For 8 crystals that contain oxygen, we calculated the band gap and effective electron mass with PBE in VASP 6.6.1, and the results are gathered in the table below. Before these calculations, the structures were relaxed with a different method, PBEsol.

```
crystal    structure  band gap (eV)  electron mass (mₑ)
CaMgZnO3        P3m1           1.96               0.307
Ba2ScSbO6     P4/mmm           0.67               0.362
HfGeO4         I-4m2           2.97               0.510
ZrHfO4         I-4m2           4.13               0.644
KNaNb2O6          R3           2.25               0.692
LaAlO3          R-3c           4.03               0.850
BaHf2PbO6       Pmm2           3.58               0.966
AlCuW2O8        C2/c           0.84               1.500
```

Knowing the band gap of a crystal here tells us little about its effective electron mass.